Here are calculated net spin moment per atom and density of states near the Fermi level for 17 films that contain cobalt. The calculations were done with LDA in VASP. Before these calculations, the structures had been relaxed with PBE.

\begin{tabular}{lrrrr}
\hline
crystal & crystal structure & film & net moment per atom (μB) & DOS within 0.2 eV of the Fermi level (states/eV per atom) \\
\hline
LaCoSi(100) & P4/nmm & 10.1 Å & 0.00 & 0.60 \\
Al2CoNi(110) & – & 10 Å, Al at the surface & 0.01 & 0.61 \\
CoNiSi2(110) & Pmm2 & 6.6 Å & 0.00 & 0.63 \\
Co3Ir2Si5(110) & – & 10 Å, Ir at the surface & 0.10 & 0.64 \\
ScTaFeCo(110) & P4mm & 8.7 Å & 0.00 & 0.79 \\
CoSi(110) & – & 10 Å, Co at the surface & 0.12 & 0.79 \\
CaCo2As2(101) & I4/mmm & 11.2 Å & 0.03 & 0.82 \\
FeCoB2(010) & Pmc2\_1 & 11.8 Å & 0.35 & 0.84 \\
MnFe2CoNi2(001) & P2/m & 6.1 Å & 1.99 & 0.98 \\
Fe3Co2(0001) & – & 8 Å, Co at the surface & 2.24 & 1.03 \\
Fe2CoNi(100) & Imm2 & 7.4 Å & 1.91 & 1.05 \\
Fe3Co(010) & Cmmm & 8.1 Å & 2.36 & 1.08 \\
AlCo(10-10) & R-3m & 6.3 Å & 0.25 & 1.10 \\
Fe2CoPt(010) & Immm & 8.5 Å & 1.93 & 1.13 \\
Fe3CoPd(0001) & – & 8 Å, Pd at the surface & 2.00 & 1.13 \\
MnFe3Co(0001) & – & 8 Å, Mn at the surface & 2.59 & 1.39 \\
CoRh(11-20) & WC type & 8.0 Å & 1.23 & 1.76 \\
\hline
\end{tabular}

- Of the entries, 9 contain iron. Their mean net spin moment per atom is 1.71 μB, while the other crystals come to 0.22 μB.
- Where the net spin moment per atom is larger, the density of states near the Fermi level is usually higher too.
- Fe3Co2(0001) does not fit the trend. Compared with CoRh(11-20), its net spin moment per atom is larger (2.24 μB against 1.23 μB), while its density of states near the Fermi level is lower (1.03 states/eV per atom against 1.76 states/eV per atom).
- I also found MnFe2CoNi2(001) and AlCo(10-10) going against it. With 1.99 μB against 0.25 μB, MnFe2CoNi2(001) has a larger net spin moment per atom than AlCo(10-10), while its density of states near the Fermi level of 0.98 states/eV per atom is lower than that of AlCo(10-10), which is 1.10 states/eV per atom.